**Selected crystals of space group I4/mmm that contain germanium: calculated density and volume per atom**

The 6 crystals of space group I4/mmm that contain germanium below are listed with their density and volume per atom, computed by rev-vdW-DF2 in CP2K 2026.2. The column of mean atomic mass is obtained directly from the composition.

| crystal | mean atomic mass (u) | density (g/cm³) | volume per atom (Å³) |
|---|---|---|---|
| Ba2GeO4 | 58.76 | 6.4 | 15.228 |
| WGe2 | 109.70 | 11.6 | 15.646 |
| TaGe2 | 108.74 | 10.8 | 16.664 |
| SrAg2Ge2 | 89.72 | 6.7 | 22.137 |
| Ge5Te4Se | 95.25 | 5.9 | 26.847 |
| Cs2GeSnBr2Cl4 | 75.88 | 3.7 | 34.133 |

Crystals with a higher mean atomic mass tend to have a higher density. The trend does not hold for Ge5Te4Se relative to Ba2GeO4: mean atomic mass 95.25 u against 58.76 u, density 5.9 g/cm³ against 6.4 g/cm³. The crystal with the higher mean atomic mass thus has the lower density. Volume per atom: 26.847 Å³ for Ge5Te4Se, 15.228 Å³ for Ba2GeO4. The larger space taken by each atom accounts for the lower density of Ge5Te4Se, despite its heavier atoms. The density ranges from 3.7 g/cm³ for Cs2GeSnBr2Cl4 to 11.6 g/cm³ for WGe2.